### Computed mean nearest-neighbour distance and band gap of films with (11-20) faces

Each row is one of 14 films with (11-20) faces. The columns hold mean nearest-neighbour distance and band gap. The values come from PBEsol+D3(BJ) calculations run in SIESTA.

| crystal | crystal structure | film | mean nearest-neighbour distance (Å) | band gap (eV) |
|---|---|---|---|---|
| Cd2HgS3(11-20) | P3m1 | 4.1 Å | 2.45 | 2.02 |
| RbLaF4(11-20) | R-3m | 6.2 Å | 2.38 | 5.98 |
| LaAgF4(11-20) | R-3m | 8.3 Å | 2.33 | 2.62 |
| AlInP2(11-20) | R3m | 8.1 Å | 2.40 | 1.33 |
| MgZnO2(11-20) | P3m1 | 6.5 Å | 1.92 | 2.32 |
| Zn3Cd2S5(11-20) | R3m | 7.8 Å | 2.33 | 2.45 |
| ZnCdSe2(11-20) | R3m | 4.1 Å | 2.45 | 2.36 |
| MgHgS2(11-20) | R3m | 8.1 Å | 2.44 | 1.90 |
| Sr2IN(11-20) | R-3m | 4.0 Å | 2.62 | 1.57 |
| CdS(11-20) | wurtzite | 8.3 Å | 2.47 | 2.08 |
| Zn2AsBr(11-20) | R3m | 8.1 Å | 2.40 | 1.36 |
| KBiS2(11-20) | R-3m | 6.2 Å | 2.84 | 0.79 |
| CdZnS2(11-20) | P3m1 | 3.9 Å | 2.32 | 2.96 |
| In2S3(11-20) | R-3c | 9.9 Å | 2.53 | 0.54 |

Crystals with a larger band gap mostly have a smaller mean nearest-neighbour distance. CdS(11-20) and AlInP2(11-20) are one exception to this. The band gap of CdS(11-20) is larger (2.08 eV against 1.33 eV). Its mean nearest-neighbour distance is larger (2.47 Å against 2.40 Å).